Calculations with GFN1-xTB in tblite 0.8.0 gave the mean nearest-neighbour distance and density shown below for 7 crystals that contain silicon. The mean atomic mass is given for reference. It comes from the formula, not from the calculations.

```
crystal	mean nearest-neighbour distance (Å)	density (g/cm³)	mean atomic mass (u)
Si5Ge3Sn2 (R3m)	2.4745	4.02	59.6
Si3SnC4 (P3m1)	1.9344	4.43	31.4
SiGe5Sn2 (I-4)	2.4974	5.09	78.6
SiGe5Sn4 (R3m)	2.5543	5.28	86.6
Si3GeSn4 (R3m)	2.5858	4.71	79.0
SiGe5Sn2 (Aem2)	2.4950	5.09	78.6
Si3PbC4 (P-43m)	1.9804	5.67	42.4
```

The mean nearest-neighbour distance and the mean atomic mass tend to rise together. Where the mean nearest-neighbour distance is larger, the mean atomic mass is mostly higher. The tendency does not hold for Si3GeSn4 and SiGe5Sn4. Although Si3GeSn4 has the larger mean nearest-neighbour distance, 2.5858 Å against 2.5543 Å, its mean atomic mass of 79.0 u is lower than the 86.6 u of SiGe5Sn4. The mean nearest-neighbour distance is largest for Si3GeSn4, at 2.5858 Å, and smallest for Si3SnC4, at 1.9344 Å.